## Formation energy and volume per atom for a set of crystals that contain tin

This table contains 9 crystals that contain tin and their formation energy and volume per atom, each calculated with MACE-MPA-0 in MACE 0.3.16.

| crystal | formation energy (eV/atom) | volume per atom (Å³) |
|---|---|---|
| SrCaSn2O6 (P4/mmm) | −2.285 | 13.67 |
| Mg3Sn3Se2S4 (P2/c) | −0.828 | 22.76 |
| PbSnS2 (R-3m) | −0.469 | 26.18 |
| SnS (Pnma) | −0.459 | 26.14 |
| Li5Sn2 (R-3m) | −0.403 | 18.05 |
| CdSnSe2 (P-4m2) | −0.387 | 34.35 |
| LiAg2Sn (Pm-3m) | −0.167 | 18.65 |
| Si2SnPbC2 (Imm2) | 0.212 | 18.31 |
| Sn2C (P3m1) | 0.587 | 21.01 |

The highest formation energy in the table belongs to Sn2C, at 0.587 eV/atom. The lowest formation energy belongs to SrCaSn2O6, at −2.285 eV/atom. The formation energy varies without clear dependence on the volume per atom in this table.